# Values of surface energy, minimum direct gap and mean nearest-neighbour distance in films with (0001) faces

All values in the table were calculated with r2SCAN using the unnamed plane-wave code. They cover the surface energy, minimum direct gap and mean nearest-neighbour distance of 16 films with (0001) faces.

```
crystal,crystal structure,film,surface energy (J/m²),minimum direct gap (eV),mean nearest-neighbour distance (Å)
InMo3Te3(0001),P6_3/m,9.2 Å,0.823,0.20,2.76
Sn3N4(0001),P6_3/m,8.7 Å,1.834,0.33,2.01
Rb3As(0001),P6_3/mmc,21.8 Å,0.196,0.43,3.55
MgNiO3(0001),R-3,18.0 Å,0.997,1.18,1.88
Ge3N4(0001),P6_3/m,7.7 Å,2.285,1.19,1.79
Si3As3N(0001),P6_3/m,9.6 Å,0.134,1.55,2.04
In2O3(0001),R-3c,4.8 Å,1.388,1.66,2.03
GaInO3(0001),R-3,18.8 Å,1.335,2.34,1.98
SnO2(0001),P3_221,10.4 Å,0.675,2.35,1.94
GeO2(0001),P3_221,7.6 Å,1.047,3.55,1.75
TiZnO3(0001),R-3,18.4 Å,0.729,3.56,1.89
SiO2(0001),P3_221,10.9 Å,2.570,4.55,1.59
MgGeO3(0001),R-3,9.3 Å,1.145,4.69,1.89
Sc2O3(0001),R-3c,9.6 Å,1.480,4.73,2.02
Y2O3(0001),P-3m1,5.8 Å,0.908,4.74,2.28
LaOF(0001),R-3m,6.7 Å,0.910,5.04,2.43
```

The minimum direct gap ranges from 0.20 eV for InMo3Te3(0001) to 5.04 eV for LaOF(0001). Sorting by mean nearest-neighbour distance leaves the minimum direct gap without a recognizable pattern. Splitting the table into the 11 crystals that contain oxygen and the rest gives mean minimum direct gaps of 3.49 eV and 0.74 eV.